### Band gap and ionisation energy: results for films with (11-20) faces

For 10 films with (11-20) faces, band gap and ionisation energy were calculated with PBEsol using Quantum ESPRESSO 7.5. The results are listed below.

| crystal | crystal structure | film | band gap (eV) | ionisation energy (eV) |
|---|---|---|---|---|
| Cd5Te4S(11-20) | R3m | 4.5 Å | 1.98 | 5.47 |
| GaInP2(11-20) | P3m1 | 8.0 Å | 1.62 | 5.44 |
| AlBN2(11-20) | P3m1 | 5.7 Å | 2.32 | 5.15 |
| CdPbSe2(11-20) | R-3m | 4.2 Å | 1.57 | 5.08 |
| Al2Ga3SbAs4(11-20) | R3m | 8.2 Å | 0.85 | 5.00 |
| In2CS(11-20) | P3m1 | 7.6 Å | 0.50 | 4.98 |
| CdPbTe2(11-20) | R-3m | 4.4 Å | 0.99 | 4.92 |
| Sn2TeSe(11-20) | R-3m | 8.7 Å | 0.51 | 4.54 |
| ZnTe(11-20) | P6_422 | 7.8 Å | 0.58 | 4.39 |
| ScGaN2(11-20) | R-3m | 6.2 Å | 1.09 | 4.09 |

Of all entries, AlBN2(11-20) shows the largest band gap and In2CS(11-20) the smallest: 2.32 eV against 0.50 eV. Ionisation energy and band gap tend to rise together: where ionisation energy is higher, band gap is usually larger. Compare In2CS(11-20) and ScGaN2(11-20): In2CS(11-20) has the higher ionisation energy (4.98 eV, 4.09 eV), yet its band gap of 0.50 eV is smaller than that of ScGaN2(11-20), 1.09 eV.